Calculated shear modulus, formation energy and bulk modulus of crystals that contain germanium

All values in the table were calculated with MACE-MPA-0 using MACE. They cover the shear modulus, formation energy and bulk modulus of 10 crystals that contain germanium. Not all of these crystals are necessarily accessible in practice. Some have so far only been computed.

| crystal | structure | shear modulus (GPa) | formation energy (eV/atom) | bulk modulus (GPa) |
|---|---|---|---|---|
| Ta3SiGe5 | C2 | 124.2 | -0.260 | 193.9 |
| Sr2HfGeO6 | Fm-3m | 100.0 | -2.987 | 165.3 |
| Ge3PbO8 | Cmmm | 95.7 | -1.511 | 172.2 |
| CoIrGe | P6_3/mmc | 74.5 | -0.099 | 273.3 |
| Ni2PtRuSi2Ge2 | P1 | 58.1 | -0.459 | 152.6 |
| Si11Ge | Cm | 52.1 | 0.001 | 84.8 |
| Co5Ru2Si2Ge2 | P3m1 | 51.8 | -0.183 | 185.7 |
| Si2Ge3Sn | I-4m2 | 28.1 | 0.070 | 63.8 |
| Si4Ge3SnPb3C5 | Pm | 27.0 | 0.580 | 72.5 |
| GeSnSe4 | Imma | 16.1 | -0.238 | 32.9 |

- A higher formation energy mostly goes with a lower shear modulus.
- The trend does not hold for Si11Ge compared with GeSnSe4. With a formation energy of 0.001 eV/atom against -0.238 eV/atom, Si11Ge still has the higher shear modulus, 52.1 GPa against 16.1 GPa.
- Of the entries, 6 contain silicon. Their mean formation energy is -0.042 eV/atom, compared with -1.209 eV/atom for the remainder.